## Crystals of space group F-43m that contain nickel, calculated density, volume per atom and formation energy

The 9 crystals of space group F-43m that contain nickel in the table come with their density, volume per atom and formation energy. These are PET-OMat-S results from UPET. The mean atomic mass follows directly from each formula.

| crystal | density (g/cm³) | volume per atom (Å³) | formation energy (eV/atom) | mean atomic mass (u) |
|---|---|---|---|---|
| AlNiCu2 | 7.4 | 11.96 | -0.27 | 53 |
| ZrNi5 | 8.6 | 12.45 | -0.33 | 64 |
| AlNiRu2 | 9.0 | 13.26 | -0.08 | 72 |
| NiCu2Ag | 9.4 | 13.03 | 0.16 | 73 |
| MnNiRhSn | 9.4 | 14.81 | -0.27 | 84 |
| FeCoNiPb | 11.1 | 14.26 | 0.34 | 95 |
| AlNiAgPt | 11.1 | 14.53 | -0.34 | 97 |
| AlNiRuW | 11.3 | 13.60 | 0.04 | 93 |
| TiNiRuW | 11.4 | 14.30 | -0.09 | 98 |

The volume per atom ranges from 11.96 Å³ for AlNiCu2 to 14.81 Å³ for MnNiRhSn. In this table, mean atomic mass and volume per atom tend to rise together. FeCoNiPb and MnNiRhSn go against this tendency. FeCoNiPb has the higher mean atomic mass (95 u against 84 u), but its volume per atom is smaller (14.26 Å³ against 14.81 Å³).